We use FLEUR to calculate, with LDA, the effective electron mass, minimum direct gap and effective hole mass of 7 crystals that contain oxygen. The table collects the results. All structures here are relaxed beforehand with r2SCAN. We obtain the mean atomic mass from the formula alone, not from the calculations.

```
crystal             electron mass (mₑ)  minimum direct gap (eV)  mean atomic mass (u)  hole mass (mₑ)
BaO (rock salt)                    0.5                     1.91                 76.66           1.006
Ba2ZrSnO6 (P4/mmm)                 0.3                     2.49                 58.06           1.289
Sr2SiO4 (I4/mmm)                   0.5                     4.47                 38.19           1.147
Hf3TiO8 (Pm-3m)                    1.4                     1.49                 59.28           0.678
Mg4ZnCdO6 (P-3m1)                  0.4                     2.24                 30.92           1.232
NbVAg2O6 (Fm-3m)                   0.3                     0.33                 45.56           1.570
ZrO2 (fluorite)                    0.8                     3.66                 41.07           0.701
```

The effective electron mass and the effective hole mass mostly move in opposite directions in this table. We find the largest effective hole mass for NbVAg2O6, at 1.570 mₑ, and the smallest effective hole mass for Hf3TiO8, at 0.678 mₑ.